Computed density of states near the Fermi level, degree of spin polarisation near the Fermi level and Fermi velocity of crystals of space group P4mm

For 9 crystals of space group P4mm, we calculated the density of states near the Fermi level, degree of spin polarisation near the Fermi level and Fermi velocity with PBE, using FLEUR. The results are given below. Prior to these calculations, the structures were relaxed with PBEsol.

<table>
<tr><th>crystal</th><th>DOS within 0.2 eV of the Fermi level (states/eV per atom)</th><th>degree of spin polarisation (%)</th><th>mean Fermi velocity (×10⁵ m/s)</th></tr>
<tr><td>CoPtRhRu</td><td>1.2</td><td>24</td><td>3.59</td></tr>
<tr><td>CoPtIrRu</td><td>1.1</td><td>28</td><td>3.65</td></tr>
<tr><td>NiIrRuGe</td><td>1.0</td><td>17</td><td>3.02</td></tr>
<tr><td>AlFeCoNi</td><td>0.8</td><td>57</td><td>2.47</td></tr>
<tr><td>TiVMnCo</td><td>0.8</td><td>52</td><td>2.39</td></tr>
<tr><td>MnFeNiPt</td><td>0.7</td><td>33</td><td>3.57</td></tr>
<tr><td>MnFeNiPd</td><td>0.7</td><td>49</td><td>3.65</td></tr>
<tr><td>AlCoCu2</td><td>0.5</td><td>10</td><td>3.55</td></tr>
<tr><td>MnAlCoNi</td><td>0.5</td><td>32</td><td>3.71</td></tr>
</table>

Of the crystals in the table, AlFeCoNi has the highest degree of spin polarisation near the Fermi level (57 %) and AlCoCu2 the lowest degree of spin polarisation near the Fermi level (10 %). In this table, the Fermi velocity and the degree of spin polarisation near the Fermi level vary largely independently of each other. The Fermi velocity of MnFeNiPt (3.57 ×10⁵ m/s) is close to that of AlCoCu2 (3.55 ×10⁵ m/s), whereas their degree of spin polarisation near the Fermi level differs clearly, 33 % compared with 10 %.